We list below the electron mean free path at 300 K and lattice parameter b of 7 crystals of space group C222. None of these numbers is measured: all come from r2SCAN calculations run in the unnamed code.

```
crystal     electron mean free path at 300 K (nm)  b (Å)
Ti2VGe6                                         9   8.45
TiNb2Si6                                       16   8.27
TiTa2Si6                                       19   8.25
Ti2VSi4Ge2                                     12   8.22
Ti2WSi6                                        16   8.12
NbMo2Si6                                        7   8.05
TiV2Si6                                        13   7.94
```

We find no clear connection between the lattice parameter b and the electron mean free path at 300 K of these crystals. A clear trend appears in TiV2Si6 13 nm, TiNb2Si6 16 nm, TiTa2Si6 19 nm: as one element moves down its group, the electron mean free path at 300 K goes up at each step. Of all the crystals in the table, TiTa2Si6 has the longest electron mean free path at 300 K, 19 nm, and NbMo2Si6 the shortest, 7 nm.